## Minimum optical phonon frequency, mean nearest-neighbour distance and Young's modulus across crystals of space group P2_1/m

The table below lists the minimum optical phonon frequency, mean nearest-neighbour distance and Young's modulus of 8 crystals of space group P2_1/m, calculated with PET-OMat-S in UPET 0.3.1.

```
crystal     min. optical phonon at Γ (cm⁻¹)  mean nearest-neighbour distance (Å)  Young's modulus (GPa)
TiTaCo2Si2                            105.9                                2.392                 269.17
TiNbCo2Si2                            134.7                                2.391                 256.57
TiVCo2Si2                             134.8                                2.361                 251.96
Mn2CoNiP2                             139.0                                2.247                 227.59
Ni3Si2Ge                              106.6                                2.359                 148.60
AgMo                                   93.9                                2.663                 144.44
PdPtGe2                                60.2                                2.512                 125.53
CdSn2Te2Se                             32.0                                3.025                  34.43
```

The Young's modulus ranges from 34.43 GPa for CdSn2Te2Se up to 269.17 GPa for TiTaCo2Si2. We can see a general tendency here: where the minimum optical phonon frequency is higher, the Young's modulus is mostly higher as well. The tendency does not hold for Mn2CoNiP2 and TiTaCo2Si2. With a higher minimum optical phonon frequency (139.0 cm⁻¹ against 105.9 cm⁻¹), Mn2CoNiP2 still has a lower Young's modulus (227.59 GPa against 269.17 GPa). In the series TiVCo2Si2 251.96 GPa, TiNbCo2Si2 256.57 GPa, TiTaCo2Si2 269.17 GPa, only one element changes, moving down a group of the periodic table, and the Young's modulus rises at every step.

Calculations of this kind do not tell us whether all of these crystals can actually be made, and some of them exist only on paper.